### The formation energy, volume per atom and density of crystals of space group R3m that contain nitrogen

For this report I calculated the formation energy, volume per atom and density of 17 crystals of space group R3m that contain nitrogen, using PBE+D3(BJ) in VASP, and the results are gathered in the table below.

| crystal | formation energy (eV/atom) | volume per atom (Å³) | density (g/cm³) |
|---|---|---|---|
| GaInSbN | 0.121 | 21.7 | 6.1 |
| ZrTiTe2N | -1.103 | 19.3 | 7.0 |
| AlGaSbN | -0.109 | 17.8 | 5.4 |
| InAuNCl | 0.266 | 17.6 | 8.5 |
| InBSbN | 0.099 | 17.3 | 6.3 |
| BSbAsN | 0.136 | 16.5 | 5.6 |
| CdSnN2 | 0.305 | 16.0 | 6.7 |
| AlCuNCl | -0.025 | 15.6 | 3.7 |
| InCuNCl | 0.057 | 15.4 | 6.1 |
| LiInNCl | -0.724 | 15.4 | 4.6 |
| MgSnN2 | -0.358 | 14.1 | 5.0 |
| InBPN | -0.201 | 13.8 | 5.1 |
| LiGaNCl | -0.918 | 13.2 | 4.0 |
| LiInNF | -1.146 | 12.8 | 5.0 |
| LiAsNF | -1.155 | 12.1 | 3.9 |
| LiAlNCl | -1.334 | 11.9 | 2.9 |
| LiPNF | -1.238 | 11.1 | 2.7 |

Of the crystals in the table, CdSnN2 has the highest formation energy (0.305 eV/atom) and LiAlNCl has the lowest formation energy (-1.334 eV/atom). Crystals whose density is higher mostly turn out to have a higher formation energy as well. ZrTiTe2N and AlCuNCl are a case where the tendency fails, since ZrTiTe2N has the higher density (7.0 g/cm³ compared with 3.7 g/cm³) but a formation energy that is lower (-1.103 eV/atom compared with -0.025 eV/atom).